**The gap between filled and empty levels, substitution energy and change in volume per atom of aluminium-doped crystals that contain nitrogen**

This table gives 12 aluminium-doped crystals that contain nitrogen and their gap between filled and empty levels, substitution energy and change in volume per atom. All values come from PBEsol calculations run in Quantum ESPRESSO.

| crystal | crystal structure | defect | gap between filled and empty levels (eV) | substitution energy (eV) | change in volume (%) |
|---|---|---|---|---|---|
| SiGe5N8 | Pm | Al-doped, cell of 28 atoms | 0.000 | -1.03 | 0.33 |
| YSc2N3 | Immm | Al-doped, cell of 30 atoms | 0.026 | 2.59 | -1.18 |
| GaN | wurtzite | Al-doped, cell of 36 atoms | 2.020 | -1.74 | -0.40 |
| Ga2InN3 | Cmc2_1 | Al-doped, cell of 24 atoms | 1.165 | -2.74 | -3.00 |
| Sc3InN4 | C2/m | Al-doped, cell of 32 atoms | 0.559 | -2.47 | -2.16 |
| Sc2GaN3 | P-3m1 | Al-doped, cell of 24 atoms | 0.621 | -2.12 | -0.75 |
| Sc2InN3 | Immm | Al-doped, cell of 30 atoms | 1.211 | 2.15 | -1.45 |
| Sr2ZnN2 | I4/mmm | Al-doped, cell of 25 atoms | 0.000 | -0.31 | 0.54 |
| Ge3N4 | I-43d | Al-doped, cell of 28 atoms | 0.000 | -1.26 | 0.35 |
| ScGaInN3 | P3m1 | Al-doped, cell of 24 atoms | 1.625 | -1.97 | -0.74 |
| Si2GeN4 | I-42d | Al-doped, cell of 28 atoms | 0.000 | 1.25 | 1.57 |
| ZnSiN2 | R3m | Al-doped, cell of 28 atoms | 0.000 | -0.60 | 0.39 |

Most crystals with a larger change in volume per atom show a smaller gap between filled and empty levels. The tendency does not hold for Al-doped GaN and Al-doped Sc3InN4. The change in volume per atom of Al-doped GaN is larger: -0.40 % against -2.16 %. But its gap between filled and empty levels is larger: 2.020 eV against 0.559 eV. Averaged over the 4 crystals that contain gallium, the gap between filled and empty levels is 1.358 eV. Averaged over the others, it is 0.225 eV. A similar change in volume per atom does not mean a similar gap between filled and empty levels. Al-doped Sc2GaN3 and Al-doped ScGaInN3 have a change in volume per atom of -0.75 % and -0.74 %, but a gap between filled and empty levels of 0.621 eV and 1.625 eV.

The defects are neutral. Their energies are for atoms exchanged with the pure elements.